# Crystals that contain caesium: band gaps

In this example, 10 crystals that contain caesium are compared. Their band gaps were calculated with r2SCAN+D4, using VASP 6.6.1. For the relaxation of the crystal structures, which was done before these calculations, PBE had been used. The mean atomic mass is not calculated in the same way as the other columns. It is obtained from the formula alone.

```
crystal,mean atomic mass (u),band gap (eV)
Cs3Tl2Cl5 (P4/mmm),98.5,4.06
Cs3K2Cl5 (P4/mmm),65.4,5.65
Cs6Cl4O (R-3c),86.8,2.34
Cs3Ag2Cl5 (P4/mmm),79.2,2.92
Cs6I4O (R-3c),120.1,2.23
Cs3Rb2Cl5 (P4/mmm),74.7,5.67
Cs5Ag3 (P3m1),123.5,0.00
Cs3Na2Cl5 (P4/mmm),62.2,5.12
CsMgCl3 (P6_3/mmc),52.7,5.88
CsAu (CsCl type),164.9,1.39
```

- In general, the band gap tends to be smaller where the mean atomic mass is higher. This is a tendency, not a strict rule.
- The trend does not hold everywhere. Compared with Cs3Na2Cl5, Cs3Rb2Cl5 has a higher mean atomic mass (74.7 u against 62.2 u), but its band gap is larger (5.67 eV against 5.12 eV).
- When the mean band gap is taken separately, 4.52 eV is obtained for the 7 crystals that contain chlorine and 1.21 eV for the others.
- The series Cs3Na2Cl5 5.12 eV, Cs3K2Cl5 5.65 eV, Cs3Rb2Cl5 5.67 eV shows what happens when one element is moved down its group of the periodic table: the band gap increases at every step.
- For CsMgCl3, the band gap is largest in the table, at 5.88 eV. For Cs5Ag3, it is smallest, at 0.00 eV.